### Fluorine interstitials: defect formation energy, maximum shift of a host atom and maximum atomic spin moment

This table covers 11 fluorine interstitials. Listed are defect formation energy, maximum shift of a host atom and maximum atomic spin moment, calculated at the PBEsol level with VASP.

| crystal | crystal structure | defect | defect formation energy (eV) | max. shift of a host atom (Å) | max. spin moment of an atom (μB) |
|---|---|---|---|---|---|
| Ge3N4 | I-43d | F interstitial, cell of 29 atoms | 1.06 | 0.25 | 0.1 |
| CaF2 | fluorite | F interstitial, cell of 25 atoms | 7.05 | 0.08 | 0.4 |
| GaIn3O6 | R3 | F interstitial, cell of 41 atoms | 0.84 | 0.18 | 0.1 |
| RbKRhF6 | F-43m | F interstitial, cell of 37 atoms | 0.53 | 0.55 | 0.8 |
| ScAl2N3 | Cm | F interstitial, cell of 37 atoms | -0.64 | 0.14 | 0.1 |
| NiO | R-3m | F interstitial, cell of 29 atoms | 1.50 | 1.07 | 1.3 |
| SnO2 | P4_2/mnm | F interstitial, cell of 25 atoms | 1.12 | 0.36 | 0.3 |
| SrCaF4 | R-3m | F interstitial, cell of 25 atoms | 0.76 | 0.14 | 0.5 |
| BiFeO3 | R3c | F interstitial, cell of 31 atoms | -0.54 | 0.54 | 3.7 |
| GeSn3O8 | Pmmm | F interstitial, cell of 25 atoms | 1.07 | 0.88 | 0.6 |
| ZnWO4 | P2/c | F interstitial, cell of 25 atoms | 1.31 | 0.72 | 0.6 |

The table shows a tendency for maximum atomic spin moment to be larger where maximum shift of a host atom is larger. Compare the F interstitial in Ge3N4 and the F interstitial in CaF2: the F interstitial in Ge3N4 has the larger maximum shift of a host atom (0.25 Å, 0.08 Å), yet its maximum atomic spin moment of 0.1 μB is smaller than that of the F interstitial in CaF2, 0.4 μB. The defects are neutral. Their energies are for atoms exchanged with the pure elements.